For 10 crystals of space group Imm2 that contain selenium, the band gaps were calculated with LDA, using GPAW 26.7.0. The values are collected below. Unlike the other columns, the mean atomic mass comes from the formula, not from the calculations.

```
crystal      band gap (eV)  mean atomic mass (u)
Mg3Te2Se             2.089                  67.8
MgZn2Se3             1.644                  65.3
Mg4PbSe5             1.393                  69.9
Cd4PbSe5             1.186                 105.2
Zn4PbSe5             0.980                  86.4
ZnCd2Te2Se           0.511                 104.1
Na2Bi2Se3S           0.505                  91.6
Hg4PbSe5             0.499                 140.4
GeSb2Te3Se           0.000                 111.1
GeBi2Te2Se2          0.000                 129.1
```

As a tendency, the crystals with the larger band gaps are those with the lower mean atomic masses, with some exceptions. Compare Cd4PbSe5 and Na2Bi2Se3S: the band gap is 1.186 eV for Cd4PbSe5 and 0.505 eV for Na2Bi2Se3S, while the mean atomic mass is 105.2 u and 91.6 u. So here the larger band gap goes with the higher mean atomic mass. A similar band gap does not mean a similar mean atomic mass: Na2Bi2Se3S and Hg4PbSe5 have band gaps of 0.505 eV and 0.499 eV but mean atomic masses of 91.6 u and 140.4 u. Replacing one element by the next heavier one of its group changes the band gap in both directions: Zn4PbSe5 0.980 eV, Cd4PbSe5 1.186 eV, Hg4PbSe5 0.499 eV.